Below are volume per atom and band gap of 9 crystals that contain tellurium. The values come from revPBE+D3(BJ) calculations run in Quantum ESPRESSO 7.5. The mass column is derived from the formula alone.

| crystal | structure | volume per atom (Å³) | mean atomic mass (u) | band gap (eV) |
|---|---|---|---|---|
| HgTe | zinc blende | 34.81 | 164.09 | 0.000 |
| Hg2TeSe | P-4m2 | 31.92 | 151.94 | 0.000 |
| Bi2Te3 | R-3m | 32.65 | 160.15 | 0.252 |
| BiSbTeSe2 | R3m | 28.07 | 123.26 | 0.316 |
| CdTe | wurtzite | 34.32 | 120.00 | 0.867 |
| ZnTe | zinc blende | 27.74 | 96.49 | 1.482 |
| BeTe | wurtzite | 21.33 | 68.31 | 2.114 |
| MgTe | zinc blende | 32.28 | 75.95 | 2.754 |
| MgTe | wurtzite | 32.31 | 75.95 | 2.804 |

In most pairs of crystals, the one with the larger band gap has the lower mean atomic mass. An exception: MgTe (wurtzite) has a larger band gap than BeTe (2.804 eV, 2.114 eV), while its mean atomic mass of 75.95 u is higher than the 68.31 u of BeTe.